The table below lists the work function and density of states near the Fermi level of 14 films that contain tantalum, calculated with PBEsol in CP2K.

| crystal | crystal structure | film | work function (eV) | DOS within 0.2 eV of the Fermi level (states/eV per atom) |
|---|---|---|---|---|
| TaNbAsP(100) | Imm2 | 5.0 Å | 4.83 | 0.715 |
| Sc4Ta6C5(11-20) | – | 8 Å, Sc at the surface | 2.81 | 0.857 |
| Ta2Si(101) | I4/mcm | 9.7 Å | 4.20 | 0.821 |
| TaNi2(001) | I4/mmm | 15.6 Å | 5.06 | 0.572 |
| TaW2Mo(010) | Cmm2 | 11.3 Å | 4.95 | 0.656 |
| TaNbN2(100) | Imm2 | 5.9 Å | 4.28 | 0.609 |
| TaNbW2Mo2(010) | Amm2 | 4.5 Å | 4.86 | 1.060 |
| Ti2Ta2NbSi2Ge2(001) | – | 13 Å, Ti at the surface | 4.94 | 0.951 |
| Ta2NbSi2Ge2C2(001) | – | 13 Å, C at the surface | 3.57 | 0.407 |
| Hf2TaC3(10-10) | P-3m1 | 11.1 Å | 3.94 | 0.332 |
| TaSiGe(0001) | P3_212 | 8.9 Å | 4.52 | 0.693 |
| TaSi2(001) | Fddd | 6.5 Å | 4.48 | 0.853 |
| TiTa2W2C5(110) | I4/mmm | 4.4 Å | 3.73 | 0.426 |
| Sc3Ta3Zn2AlGa3(110) | – | 7 Å, Zn at the surface | 4.08 | 0.951 |

Knowing the density of states near the Fermi level of a crystal in this table says little about its work function. With density of states near the Fermi level values of 0.857 states/eV per atom and 0.853 states/eV per atom, Sc4Ta6C5(11-20) and TaSi2(001) are almost equal in this respect. Their work functions, 2.81 eV and 4.48 eV, differ clearly.